Calculations with PBEsol in VASP 6.6.1 gave the mean nearest-neighbour distance, density and formation energy of 11 crystals of space group P-6m2. The table shows the results. The mean atomic mass is not a calculated result. It follows from the formula.

```
crystal      mean atomic mass (u)  mean nearest-neighbour distance (Å)  density (g/cm³)  formation energy (eV/atom)
ScGaIn2O6                      44                                2.034              6.0                       -2.20
Ta3Nb5N8                       70                                2.214             10.9                       -1.37
V5MoN6                         36                                2.056              7.0                       -1.27
Mg2CrMoN4                      32                                2.071              5.8                       -0.97
Ag2SiPbO4                      64                                2.012              7.1                       -0.85
ScTaInC                        88                                2.416              9.0                       -0.61
Li2TaNbP2I2                    75                                2.561              6.4                       -0.48
K2Hg2SbP                      105                                2.963              5.7                       -0.29
Co2Pt2SiGe                    101                                2.450             13.0                       -0.29
V4GeSn3H4                      53                                2.131              7.4                       -0.09
Mg14ZnSb                       33                                3.084              2.5                       -0.03
```

In most cases, a higher formation energy comes with a larger mean nearest-neighbour distance. Ag2SiPbO4 and Ta3Nb5N8 break the pattern. The formation energy is -0.85 eV/atom for Ag2SiPbO4 and -1.37 eV/atom for Ta3Nb5N8. The mean nearest-neighbour distance is 2.012 Å for Ag2SiPbO4 and 2.214 Å for Ta3Nb5N8, so that of Ag2SiPbO4 is smaller. V4GeSn3H4 and Li2TaNbP2I2 are another exception. V4GeSn3H4 has the higher formation energy, with -0.09 eV/atom against -0.48 eV/atom. Yet its mean nearest-neighbour distance is smaller than that of Li2TaNbP2I2, with 2.131 Å against 2.561 Å. Of all crystals here, Mg14ZnSb has the highest formation energy, with -0.03 eV/atom. At the other end is ScGaIn2O6, with -2.20 eV/atom. Crystals that contain nitrogen number 3. On average their formation energy is -1.20 eV/atom, against -0.60 eV/atom for the others.